## Degree of spin polarisation near the Fermi level and maximum atomic spin moment in crystals of space group P2_1/m

The table lists the degree of spin polarisation near the Fermi level and maximum atomic spin moment of 6 crystals of space group P2_1/m, all calculated with PBEsol in FLEUR.

```
crystal  degree of spin polarisation (%)  max. spin moment of an atom (μB)
FeCo2Pd                             68.9                             2.620
FeCo                                65.5                             2.586
Co2NiPd                             67.3                             1.794
Co2NiIr                             20.6                             1.667
MnFeB2                              52.6                             1.658
CoNiRu                              16.4                             1.056
```

Crystals with a higher degree of spin polarisation near the Fermi level mostly have a larger maximum atomic spin moment as well. Compare Co2NiPd and FeCo. The degree of spin polarisation near the Fermi level of Co2NiPd is higher, 67.3 % against 65.5 %, but its maximum atomic spin moment is smaller: 1.794 μB against 2.586 μB. The mean degree of spin polarisation near the Fermi level comes to 34.8 % for the 3 crystals that contain nickel, against 62.3 % for the rest. We find the highest degree of spin polarisation near the Fermi level for FeCo2Pd, at 68.9 %, and the lowest degree of spin polarisation near the Fermi level for CoNiRu, at 16.4 %.